The table below lists the calculated Debye temperature and elastic constant C13 of 11 crystals that contain phosphorus. All values were obtained with PET-MAD-S 1.6 in UPET 0.3.1.

<table>
<tr><th>crystal</th><th>structure</th><th>elastic Debye temperature (K)</th><th>C13 (GPa)</th></tr>
<tr><td>Al4PN3</td><td>P3m1</td><td>737</td><td>99.7</td></tr>
<tr><td>Nb2BP</td><td>P6_3/mmc</td><td>606</td><td>134.4</td></tr>
<tr><td>Zr2Ge2PBr</td><td>P4mm</td><td>390</td><td>68.9</td></tr>
<tr><td>Al2InAsP4</td><td>P3m1</td><td>337</td><td>39.4</td></tr>
<tr><td>Ga3In3AsP5</td><td>P3m1</td><td>329</td><td>35.1</td></tr>
<tr><td>AlIn6P7</td><td>R3m</td><td>305</td><td>37.5</td></tr>
<tr><td>InTlPN</td><td>R3m</td><td>251</td><td>52.2</td></tr>
<tr><td>In5SbAs3P</td><td>R3m</td><td>228</td><td>32.6</td></tr>
<tr><td>K4BeAsP</td><td>R3m</td><td>211</td><td>8.7</td></tr>
<tr><td>K3Li3AsP</td><td>R3m</td><td>202</td><td>10.8</td></tr>
<tr><td>Cs2Rb2PCl</td><td>R-3m</td><td>128</td><td>7.5</td></tr>
</table>

Among these crystals, Al4PN3 has the highest Debye temperature at 737 K, while Cs2Rb2PCl has the lowest at 128 K. Crystals with a higher elastic constant C13 tend to have a higher Debye temperature as well.

The trend does not hold for InTlPN and Ga3In3AsP5. Although the elastic constant C13 of InTlPN, 52.2 GPa, is higher than that of Ga3In3AsP5, 35.1 GPa, its Debye temperature is lower, at 251 K against 329 K. The mean Debye temperature is 460 K among the 3 crystals that contain aluminium and 293 K among the rest.